# Lattice parameter a and formation energy for crystals of space group Imma that contain fluorine

This table holds calculated lattice parameter a and formation energy for 13 crystals of space group Imma that contain fluorine. The method is PBE+U, and the program is VASP. Unlike the other columns, mean atomic mass is taken from the formula rather than calculated.

```
crystal    a (Å)  formation energy (eV/atom)  mean atomic mass (u)
CsScFeF6    7.51                       −3.50                  38.6
Li2ScFeF7   7.61                       −3.34                  22.5
Na2MgCrF7   7.27                       −3.30                  23.2
KMn2F6      7.47                       −2.93                  29.2
CsFeNiF5    6.57                       −2.58                  42.8
RbCrAgF6    7.50                       −2.55                  39.9
RbMnHgF6    7.38                       −2.54                  50.6
MnTlNiF6    7.21                       −2.50                  48.0
MnInAg2F7   7.78                       −2.29                  47.1
CsFePtF5    6.93                       −2.28                  59.9
RbFePtF5    6.60                       −2.27                  53.9
KFePtF5     6.43                       −2.27                  48.1
KFeAuF5     5.94                       −2.27                  48.4
```

Crystals with a higher mean atomic mass mostly have a higher formation energy as well. CsScFeF6 and Na2MgCrF7 break the pattern. The mean atomic mass of CsScFeF6 is higher (38.6 u against 23.2 u), but its formation energy is lower (−3.50 eV/atom against −3.30 eV/atom). Another exception: RbMnHgF6 has a higher mean atomic mass than MnInAg2F7 (50.6 u against 47.1 u) and still a lower formation energy (−2.54 eV/atom against −2.29 eV/atom). Averaged over the 3 crystals that contain platinum, the formation energy is −2.27 eV/atom. Over the remaining crystals it is −2.78 eV/atom.